### Computed volume per atom, transverse speed of sound and Poisson's ratio for crystals of three elements

Calculated with PET-OMat-S in UPET 0.3.1, the volume per atom, transverse speed of sound and Poisson's ratio of 8 crystals of three elements are collected in the table below.

| crystal | structure | volume per atom (Å³) | transverse speed of sound (km/s) | Poisson's ratio |
|---|---|---|---|---|
| Mn2Fe3Co7 | Fmmm | 10.5 | 3.51 | -0.05 |
| Zr2VC3 | Immm | 11.7 | 4.91 | 0.22 |
| Hf3NiSi4 | Pm | 16.3 | 2.30 | 0.32 |
| Ta2Nb3Mo | P-3m1 | 17.8 | 1.45 | 0.44 |
| Li3BrCl2 | I4/mmm | 18.4 | 2.65 | 0.24 |
| Hg2As3I | C2/c | 28.7 | 1.30 | 0.32 |
| AlGa3Sb4 | P-43m | 30.1 | 2.46 | 0.24 |
| SnPb3Te4 | Cmmm | 34.9 | 1.58 | 0.29 |

- The Poisson's ratio ranges from -0.05 for Mn2Fe3Co7 to 0.44 for Ta2Nb3Mo.
- Where the transverse speed of sound is higher, the Poisson's ratio is usually lower.
- With a transverse speed of sound of 4.91 km/s, Zr2VC3 exceeds Mn2Fe3Co7 (3.51 km/s) in this respect, yet the Poisson's ratio of Zr2VC3, 0.22, is higher than that of Mn2Fe3Co7, -0.05.